Entries: 14 films with (11-20) faces. For each, mean nearest-neighbour distance and surface energy as calculated with SevenNet-0 (SevenNet).

```
crystal           crystal structure    film  mean nearest-neighbour distance (Å)  surface energy (J/m²)
SrCaTeS(11-20)                  R3m  11.0 Å                               2.9128                    0.6
Li5Al4(11-20)                 P-3m1   6.7 Å                               2.7020                    0.7
AlAuTe2(11-20)                  R3m   4.5 Å                               2.5750                    0.0
CoPt(11-20)                    R-3m   6.7 Å                               2.5216                    2.1
MgCd2S3(11-20)                 P3m1   8.2 Å                               2.4649                    0.4
CoCuSi4(11-20)                 R-3m   7.7 Å                               2.2856                    1.0
CdSiP2(11-20)                   R3m   5.9 Å                               2.2795                    0.2
Sr2ScBiO6(11-20)                R-3  11.6 Å                               2.1499                    0.9
HfTaC2(11-20)                  R-3m   6.3 Å                               2.1496                    2.9
TaNbN(11-20)                   P3m1   7.7 Å                               2.0993                    2.1
SnGeSiC(11-20)                  R3m   5.6 Å                               2.0660                    0.7
ZnCd2HgO4(11-20)               P3m1   5.2 Å                               2.0477                    0.5
ScGaHgO4(11-20)                 R3m   5.0 Å                               1.8977                    0.4
Hf2CN4(11-20)                 P-3m1   3.5 Å                               1.6625                    1.1
```

Checked mean nearest-neighbour distance against surface energy: no clear connection in these data.